## Computed values of minimum direct gap, mean nearest-neighbour distance and surface energy, films that contain gallium

This table holds the calculated minimum direct gap, mean nearest-neighbour distance and surface energy of 17 films that contain gallium. The calculations were done in VASP 6.6.1 at the r2SCAN level.

| crystal | crystal structure | film | minimum direct gap (eV) | mean nearest-neighbour distance (Å) | surface energy (J/m²) |
|---|---|---|---|---|---|
| GaAlN2(11-20) | P3m1 | 6.3 Å | 2.664 | 1.84 | 2.201 |
| AlGa2B3N6(010) | Cm | 4.3 Å | 1.117 | 1.58 | 1.471 |
| GaP(110) | zinc blende | 7.7 Å | 2.139 | 2.33 | 0.905 |
| GaAlP2(11-20) | P3m1 | 7.7 Å | 2.236 | 2.32 | 0.875 |
| Ga2InAsP2(010) | Cm | 6.0 Å | 1.183 | 2.39 | 0.806 |
| AlGa3As3P(010) | Cm | 9.9 Å | 1.453 | 2.39 | 0.793 |
| Al3Ga3Sb2As3P(010) | Cm | 6.1 Å | 0.787 | 2.45 | 0.741 |
| AlGa2SbAs2(100) | I-4m2 | 8.2 Å | 1.111 | 2.48 | 0.672 |
| GaIn3P4(010) | Cm | 8.1 Å | 1.960 | 2.43 | 0.634 |
| AlGa2Sb3(100) | I-4m2 | 6.6 Å | 0.661 | 2.66 | 0.614 |
| Ga2InAs3(010) | Cmc2_1 | 10.6 Å | 1.170 | 2.46 | 0.571 |
| Ga2AsN(100) | Pmn2_1 | 3.6 Å | 2.562 | 1.99 | 0.523 |
| Al3Ga2Sb5(11-20) | R3m | 4.3 Å | 1.709 | 2.61 | 0.504 |
| Al2GaBi3(010) | Imm2 | 20.2 Å | 0.238 | 2.75 | 0.500 |
| AgGaS2(110) | I-42d | 12.0 Å | 2.069 | 2.31 | 0.452 |
| Ga2In3Sb2As3(11-20) | R3m | 4.3 Å | 1.809 | 2.54 | 0.403 |
| GaCuSe2(110) | I-42d | 3.9 Å | 2.339 | 2.34 | 0.358 |

The mean nearest-neighbour distance and the minimum direct gap tend to move in opposite directions: where the mean nearest-neighbour distance is larger, the minimum direct gap is usually smaller. An exception: GaIn3P4(010) has a mean nearest-neighbour distance of 2.43 Å and AlGa2B3N6(010) one of 1.58 Å, so the mean nearest-neighbour distance of GaIn3P4(010) is larger. Even so, the minimum direct gap of GaIn3P4(010) (1.960 eV) is larger than that of AlGa2B3N6(010) (1.117 eV). Al3Ga3Sb2As3P(010) has a mean nearest-neighbour distance of 2.45 Å and GaIn3P4(010) one of 2.43 Å, nearly the same. The minimum direct gap, however, comes out as 0.787 eV for Al3Ga3Sb2As3P(010) and 1.960 eV for GaIn3P4(010).